Using MACE 0.3.16, we computed the defect formation energy and outward shift of the neighbours of 7 point defects in crystals that contain beryllium at the MACE-MPA-0 level. The results are listed in the table.

<table>
<tr><th>crystal</th><th>crystal structure</th><th>defect</th><th>defect formation energy (eV)</th><th>mean outward shift of neighbours (Å)</th></tr>
<tr><td>BeGeTeC</td><td>I2_12_12_1</td><td>Be vacancy, +3% biaxial strain in the (010) plane, cell of 31 atoms</td><td>1.32</td><td>0.299</td></tr>
<tr><td>Be2Al3GaO8</td><td>Pm</td><td>O vacancy (site 5 of 8), cell of 41 atoms</td><td>6.47</td><td>0.128</td></tr>
<tr><td>ZnBe3O4</td><td>I-42m</td><td>Zn vacancy, +0.5% biaxial strain in the (001) plane, cell of 31 atoms</td><td>4.33</td><td>0.095</td></tr>
<tr><td>Zn3BeSeS3</td><td>P3m1</td><td>Se-on-S antisite (site 2 of 3), cell of 32 atoms</td><td>0.32</td><td>0.075</td></tr>
<tr><td>ZrBe5</td><td>P6/mmm</td><td>Be vacancy (8-fold site), cell of 53 atoms</td><td>1.82</td><td>0.007</td></tr>
<tr><td>BeAuSb</td><td>Cmc2_1</td><td>Au-on-Sb antisite, cell of 24 atoms</td><td>0.64</td><td>-0.006</td></tr>
<tr><td>NaBeSb</td><td>P6_3/mmc</td><td>Sb vacancy, −1.6% biaxial strain in the (0001) plane, cell of 23 atoms</td><td>3.78</td><td>-0.191</td></tr>
</table>

Across the crystals listed, the defect formation energy gives no reliable indication of the outward shift of the neighbours. Of all entries, the outward shift of the neighbours is largest for the Be vacancy in BeGeTeC, at 0.299 Å, and smallest for the Sb vacancy in NaBeSb, at -0.191 Å. Each defect is neutral, and its energy is stated for atoms exchanged with the pure elements.